We calculated the density of states near the Fermi level, surface energy and mean nearest-neighbour distance of 10 films with (100) faces with PBE, using VASP. The results are collected in the table.

| crystal | crystal structure | film | DOS within 0.2 eV of the Fermi level (states/eV per atom) | surface energy (J/m²) | mean nearest-neighbour distance (Å) |
|---|---|---|---|---|---|
| HfW(100) | Cmmm | 11.7 Å | 1.23 | 2.2 | 2.779 |
| TaMo(100) | Cmmm | 8.1 Å | 1.16 | 3.1 | 2.679 |
| TiNiSi(100) | P4/nmm | 9.0 Å | 0.94 | 2.4 | 2.408 |
| Zr2InNi2(100) | P4/mbm | 10.8 Å | 0.93 | 1.9 | 2.612 |
| TiMoN(100) | I-4m2 | 8.5 Å | 0.75 | 1.8 | 2.051 |
| NaMnP(100) | P4/nmm | 5.6 Å | 0.55 | 0.9 | 2.512 |
| CoNiSi4(100) | P4/nmm | 5.7 Å | 0.51 | 1.5 | 2.308 |
| NbSiAs(100) | P4/nmm | 8.8 Å | 0.51 | 1.8 | 2.585 |
| InBi(100) | P4/nmm | 14.9 Å | 0.44 | 0.4 | 3.126 |
| NiPdSi2(100) | Pmn2_1 | 5.1 Å | 0.39 | 1.4 | 2.301 |

- Of the crystals in the table, TaMo(100) has the highest surface energy (3.1 J/m²) and InBi(100) the lowest (0.4 J/m²).
- There is a tendency for the density of states near the Fermi level to be higher when the surface energy is higher.
- The tendency does not hold for CoNiSi4(100) and NaMnP(100). With 1.5 J/m² against 0.9 J/m², CoNiSi4(100) has the higher surface energy, but with 0.51 states/eV per atom against 0.55 states/eV per atom, its density of states near the Fermi level is lower.